## Computed distance to the site's neighbours and substitution energy, cadmium-doped crystals

Given: the distance to the site's neighbours and substitution energy of 19 cadmium-doped crystals, as calculated with MACE-MPA-0 in MACE.

| crystal | crystal structure | defect | mean distance to neighbours (Å) | substitution energy (eV) |
|---|---|---|---|---|
| Cu2ZnSnS4 | Pmn2_1 | Cd-doped, cell of 32 atoms | 2.5520 | 0.409 |
| GaBP2 | P-4m2 | Cd-doped, cell of 32 atoms | 2.4587 | 1.156 |
| GaInP2 | R3m | Cd-doped, cell of 32 atoms | 2.5486 | 0.184 |
| LiNbO3 | R-3 | Cd-doped, cell of 40 atoms | 2.3141 | 2.425 |
| Al3GaIn2N6 | P3m1 | Cd-doped, cell of 48 atoms | 2.1844 | 2.703 |
| MgZnTe2 | P-4m2 | Cd-doped, cell of 32 atoms | 2.8674 | -0.008 |
| Sc3In2N5 | C2/m | Cd-doped, cell of 30 atoms | 2.3941 | 0.767 |
| Na2BiSbO6 | R3 | Cd-doped, cell of 40 atoms | 2.4268 | 0.831 |
| AlGaIn2N4 | I-4 | Cd-doped, cell of 32 atoms | 2.2431 | 2.765 |
| Sc2AlInN4 | Pmm2 | Cd-doped, cell of 32 atoms | 2.4051 | 3.001 |
| AlAgHg2S4 | I-42m | Cd-doped, cell of 40 atoms | 2.6056 | -0.449 |
| Rh | fcc | Cd-doped, cell of 27 atoms | 2.7581 | 0.511 |
| Ga2CuAgSe4 | I-4 | Cd-doped, cell of 32 atoms | 2.6835 | -0.429 |
| Al3GaSbAs2P | Pm | Cd-doped, cell of 32 atoms | 2.6719 | 0.841 |
| SnBiSbSe4 | – | Cd-doped, sheet, cell of 28 atoms | 2.9402 | -0.057 |
| AlInS3 | R3c | Cd-doped, cell of 30 atoms | 2.6905 | 0.560 |
| InSb | zinc blende | Cd-doped, cell of 32 atoms | 2.8561 | 0.092 |
| CoTe2 | Pnnm | Cd-doped, cell of 24 atoms | 2.8880 | 1.225 |
| AuSn | NiAs type | Cd-doped, cell of 32 atoms | 2.9131 | 0.055 |

Cd-doped Sc2AlInN4 has the highest substitution energy in the table, 3.001 eV. Cd-doped AlAgHg2S4 has the lowest substitution energy, -0.449 eV. Where the distance to the site's neighbours is larger, the substitution energy tends to be lower. Cd-doped CoTe2 breaks this tendency: its distance to the site's neighbours is larger than that of Cd-doped GaInP2 (2.8880 Å against 2.5486 Å), yet its substitution energy is higher (1.225 eV against 0.184 eV). For the 4 crystals that contain nitrogen, the mean substitution energy is 2.309 eV. For the rest it is 0.490 eV. A near-equal distance to the site's neighbours (2.4268 Å against 2.4051 Å) does not give Cd-doped Na2BiSbO6 and Cd-doped Sc2AlInN4 a similar substitution energy. It is 0.831 eV for Cd-doped Na2BiSbO6 and 3.001 eV for Cd-doped Sc2AlInN4. Neutral defects only, with energies for exchange of atoms with the pure elements.